Here I collect 17 point defects in crystals that contain nitrogen together with their maximum atomic spin moment and maximum gap near the Fermi level. All values come from my own PBE+D3(BJ) calculations in SIESTA. For the structures I relied on a prior relaxation with PBEsol, a separate method from the one behind these numbers.

| crystal | crystal structure | defect | max. spin moment of an atom (μB) | max. gap near the Fermi level (eV) |
|---|---|---|---|---|
| AlN | wurtzite | Ge-doped, −0.5% biaxial strain in the (0001) plane, cell of 36 atoms | 0.203 | 3.500 |
| Mg2NCl | R-3m | Mg vacancy, cell of 27 atoms | 0.450 | 2.493 |
| AlGa5N6 | P31m | Ga vacancy (site 1 of 2), cell of 35 atoms | 0.657 | 1.734 |
| Si3N4 | P6_3/m | Si vacancy, cell of 27 atoms | 0.816 | 3.352 |
| SiGe5N8 | Cc | C-doped, cell of 28 atoms | 0.785 | 1.512 |
| Si5GeN8 | I-4 | C-doped, cell of 28 atoms | 0.646 | 2.124 |
| Sr3GaN3 | P6_3/m | Sr vacancy, cell of 27 atoms | 0.427 | 0.465 |
| Si3Ge2SnN8 | Pm | Si vacancy (site 3 of 3), cell of 27 atoms | 0.981 | 1.326 |
| AlGa2N3 | Cm | Ga vacancy (site 4 of 4), cell of 23 atoms | 0.627 | 1.537 |
| GaAl3N4 | P-43m | Si-doped, cell of 32 atoms | 0.361 | 1.236 |
| GaN | wurtzite | Ga vacancy, cell of 35 atoms | 0.582 | 1.396 |
| GaAlN2 | P-4m2 | N interstitial, cell of 33 atoms | 0.522 | 1.012 |
| Si2GeN4 | Cc | N vacancy (site 2 of 4), cell of 27 atoms | 0.252 | 1.010 |
| Si2Ge3SnN8 | Imm2 | B-doped, cell of 28 atoms | 0.400 | 1.471 |
| MgGeN2 | P3m1 | Mg vacancy, cell of 35 atoms | 0.561 | 0.223 |
| GaNO4 | I-4 | Cd-doped, cell of 24 atoms | 0.127 | 3.767 |
| LiH2N | I-4 | 25% C | 0.669 | 1.496 |

At one end of the range in maximum gap near the Fermi level stands Cd-doped GaNO4 with 3.767 eV, at the other the Mg vacancy in MgGeN2 with 0.223 eV. If there is a connection between maximum atomic spin moment and maximum gap near the Fermi level in these crystals, the table does not show it clearly.